# On the band gaps of crystals of space group P-4m2

Calculations with LDA in FLEUR gave the band gaps listed here for 9 crystals of space group P-4m2. All structures had first been relaxed with PBE. Unlike the other columns, the mean atomic mass was fixed by the formula alone.

```
crystal,band gap (eV),mean atomic mass (u)
GaAlN2,2.65,31
AlInP2,1.36,51
MgHgS2,0.87,72
Ga2AsP,0.59,61
Si7Ge,0.46,34
InCuSe2,0.00,84
HgCdSe2,0.00,118
MnHgS2,0.00,80
Ga2SbP,0.00,73
```

A larger band gap tended to go with a lower mean atomic mass. One exception was MgHgS2: its band gap was larger than that of Si7Ge (0.87 eV against 0.46 eV), yet its mean atomic mass was higher (72 u against 34 u).

LDA usually gives band gaps below the measured ones.